## Effective hole mass and minimum direct gap in a set of crystals of four elements

We calculated the effective hole mass and minimum direct gap of 19 crystals of four elements with PBE, using VASP 6.6.1, and the results are collected in the table. Before these calculations, the structures had been relaxed with a different method, LDA. The mean atomic mass comes straight from the formula and is not an outcome of the calculations.

| crystal | mean atomic mass (u) | hole mass (mₑ) | minimum direct gap (eV) |
|---|---|---|---|
| Sc2AlInO6 (R3) | 32.8 | 1.83 | 3.856 |
| LaYNb2O8 (C2) | 45.1 | 1.80 | 3.769 |
| SiSnCO6 (P2) | 28.3 | 2.30 | 2.965 |
| TiSnPb2O6 (Pmm2) | 67.7 | 0.55 | 2.465 |
| ZrTiPb2O6 (Amm2) | 64.9 | 0.54 | 2.213 |
| BeGaAgS3 (P-1) | 47.1 | 1.42 | 2.151 |
| ScGaInN3 (C2/m) | 45.3 | 0.47 | 1.878 |
| TaSn2BiO6 (I4/m) | 72.3 | 0.46 | 1.735 |
| Al4GaInN6 (P3m1) | 31.4 | 0.80 | 1.565 |
| Al4InBN6 (P3m1) | 26.5 | 0.79 | 1.425 |
| NbAlPb2O6 (Pmm2) | 63.0 | 0.46 | 1.361 |
| MgCd4SeS4 (I-4m2) | 68.1 | 0.40 | 1.352 |
| Ba2ScTaO6 (P4/mmm) | 59.7 | 1.58 | 1.186 |
| Cd4SnSeS4 (I-4m2) | 77.6 | 1.83 | 0.986 |
| Cd4HgSeS4 (I-4m2) | 85.7 | 0.22 | 0.735 |
| MgZn3Hg2Se6 (P31m) | 91.3 | 0.22 | 0.714 |
| MgZn3Pb2Se6 (P31m) | 92.4 | 0.45 | 0.712 |
| Ba2LaSbS6 (Fm-3m) | 72.8 | 0.64 | 0.487 |
| AlGaSbAs (P3m1) | 73.3 | 0.15 | 0.412 |

The minimum direct gap spans from 0.412 eV for AlGaSbAs up to 3.856 eV for Sc2AlInO6. On the whole, crystals with a higher mean atomic mass have a smaller minimum direct gap, though there are exceptions. TiSnPb2O6 does not fit this tendency: its mean atomic mass is higher than that of Al4InBN6 (67.7 u against 26.5 u), yet its minimum direct gap is larger (2.465 eV against 1.425 eV). Likewise, when we compare TaSn2BiO6 with Ba2ScTaO6, TaSn2BiO6 has the higher mean atomic mass of the two, at 72.3 u versus 59.7 u, whereas its minimum direct gap, 1.735 eV, is larger than that of Ba2ScTaO6, which is 1.186 eV. If we separate out the 8 crystals that contain oxygen, their mean minimum direct gap is 2.444 eV, against 1.129 eV for the rest. A close match in mean atomic mass does not guarantee one in minimum direct gap. LaYNb2O8 and ScGaInN3, at 45.1 u and 45.3 u, have minimum direct gaps of 3.769 eV and 1.878 eV.